Below are the band gap, density of states near the Fermi level, work function and mean nearest-neighbour distance of 9 films that contain selenium. They were calculated with r2SCAN. The program was the unnamed code.

| crystal | crystal structure | film | band gap (eV) | DOS within 0.2 eV of the Fermi level (states/eV per atom) | work function (eV) | mean nearest-neighbour distance (Å) |
|---|---|---|---|---|---|---|
| Cd2TeSe(110) | – | 8 Å, Te at the surface | 0.0 | 0.227 | 4.76 | 2.791 |
| TiSe(001) | Pnma | 15.7 Å | 0.0 | 0.654 | 3.94 | 2.537 |
| NbPSe(001) | Immm | 6.2 Å | 0.0 | 0.409 | 5.12 | 2.514 |
| PdSe2(010) | Pa-3 | 12.7 Å | 0.0 | 0.379 | 5.04 | 2.451 |
| Ti2SeS(11-20) | P-6m2 | 8.2 Å | 0.0 | 0.840 | 3.80 | 2.416 |
| PdAsSe(110) | – | 9 Å, Se at the surface | 0.0 | 0.417 | 5.16 | 2.409 |
| ZnNiSe2(11-20) | R-3m | 7.2 Å | 0.0 | 0.725 | 4.76 | 2.403 |
| CuSe(110) | – | 8 Å, Se at the surface | 0.0 | 0.808 | 5.74 | 2.293 |
| Cu2SeO(110) | – | 8 Å, O at the surface | 0.0 | 0.871 | 5.59 | 2.031 |

- Cd2TeSe(110) has the largest mean nearest-neighbour distance in the table, at 2.791 Å. Cu2SeO(110) has the smallest, at 2.031 Å.
- Where the mean nearest-neighbour distance is larger, the density of states near the Fermi level is usually lower.
- TiSe(001) and PdSe2(010) form an exception. TiSe(001) has the larger mean nearest-neighbour distance of the two, with 2.537 Å against 2.451 Å. Its density of states near the Fermi level, however, is higher, with 0.654 states/eV per atom against 0.379 states/eV per atom.
- The tendency also fails for Ti2SeS(11-20) and ZnNiSe2(11-20). Here Ti2SeS(11-20) has a larger mean nearest-neighbour distance (2.416 Å versus 2.403 Å). Its density of states near the Fermi level, however, is higher (0.840 states/eV per atom versus 0.725 states/eV per atom).
- In mean nearest-neighbour distance, PdAsSe(110) and ZnNiSe2(11-20) hardly differ (2.409 Å and 2.403 Å). In density of states near the Fermi level they differ clearly (0.417 states/eV per atom and 0.725 states/eV per atom).